# Table of electron mean free path at 300 K, elastic constant C44, Poisson's ratio and c-axis Drude plasma energy, crystals of space group P3m1

Below are electron mean free path at 300 K, elastic constant C44, Poisson's ratio and c-axis Drude plasma energy of 10 crystals of space group P3m1. The values come from PBEsol calculations run in the unnamed plane-wave code.

| crystal | electron mean free path at 300 K (nm) | C44 (GPa) | Poisson's ratio | c-axis Drude plasma energy (eV) |
|---|---|---|---|---|
| In2Cu2Au | 15.52 | 35.12 | 0.3405 | 5.716 |
| Al2CuAg | 12.95 | 32.90 | 0.3708 | 6.580 |
| AlNiCu | 11.85 | 58.95 | 0.3277 | 6.859 |
| TaVC | 11.74 | 98.41 | 0.2814 | 2.706 |
| AlCuAgIr | 9.57 | 52.95 | 0.3188 | 5.825 |
| TaNb2WC2 | 8.22 | 108.83 | 0.2844 | 4.519 |
| NiIrRu2 | 6.88 | 113.43 | 0.2939 | 6.203 |
| NbAlPC | 6.83 | 49.32 | 0.3434 | 5.238 |
| NbMo2CN2 | 6.32 | 194.14 | 0.2492 | 3.235 |
| Hf2NbC2N | 3.74 | 214.37 | 0.2174 | 4.111 |

At the top of the elastic constant C44 range is Hf2NbC2N with 214.37 GPa. At the bottom is Al2CuAg with 32.90 GPa. In most pairs of crystals, the one with the higher elastic constant C44 has the lower Poisson's ratio. The tendency does not hold for NiIrRu2 and TaVC. Despite a higher elastic constant C44 (113.43 GPa against 98.41 GPa), NiIrRu2 has a higher Poisson's ratio, 0.2939 against 0.2814. Whether all of these crystals can be made is not settled by calculations of this kind. Some are known only on paper.